# Volume per atom, density of states near the Fermi level and maximum zone-centre phonon frequency without LO shift of crystals of the CsCl type

Calculated values of volume per atom, density of states near the Fermi level and maximum zone-centre phonon frequency without LO shift are given for 6 crystals of the CsCl type. The calculations used r2SCAN in the unnamed code.

```
crystal  volume per atom (Å³)  DOS within 0.2 eV of the Fermi level (states/eV per atom)  max. phonon at Γ, no LO shift (cm⁻¹)
TiMo                   15.674                                                        1.7                                 242.5
HfRu                   16.872                                                        0.2                                 169.6
LaZn                   26.435                                                        1.0                                 116.5
ThSn                   29.196                                                        1.6                                 102.5
LaHg                   29.690                                                        1.4                                  73.1
LaCd                   30.408                                                        1.3                                  98.1
```

Values of volume per atom range from 15.674 Å³ for TiMo to 30.408 Å³ for LaCd. Where the maximum zone-centre phonon frequency without LO shift is higher, the volume per atom is mostly smaller. LaCd and LaHg run against this: LaCd has the higher maximum zone-centre phonon frequency without LO shift (98.1 cm⁻¹ against 73.1 cm⁻¹), yet its volume per atom is larger, 30.408 Å³ against 29.690 Å³.